The band gap and mean nearest-neighbour distance given here for 8 crystals with the rock-salt structure were obtained by calculation, with rev-vdW-DF2 as the method and CP2K 2026.2 as the code. While the other values are calculated, the mean atomic mass is simply obtained from the chemical formula.

| crystal | mean atomic mass (u) | band gap (eV) | mean nearest-neighbour distance (Å) |
|---|---|---|---|
| KH | 20.05 | 3.4 | 2.8149 |
| RbH | 43.24 | 2.9 | 2.9880 |
| MgSe | 51.64 | 1.5 | 2.7726 |
| CsH | 66.96 | 2.2 | 3.1784 |
| LaN | 76.46 | 0.0 | 2.6561 |
| ScSb | 83.36 | 0.0 | 2.9415 |
| LaSe | 108.94 | 0.0 | 3.0515 |
| LaTe | 133.25 | 0.0 | 3.2439 |

The band gap drops steadily through the series KH 3.4 eV, RbH 2.9 eV, CsH 2.2 eV, where one element is replaced by the next one down its group. The two properties tend to move in opposite directions: where the mean atomic mass is higher, the band gap is usually smaller. The tendency does not hold for CsH and MgSe. Here the crystal with the higher mean atomic mass is CsH (66.96 u against 51.64 u), but the band gap of CsH (2.2 eV) is larger than that of MgSe (1.5 eV). A mean band gap of 2.8 eV is found for the 3 crystals that contain hydrogen, and one of 0.3 eV for the remaining crystals.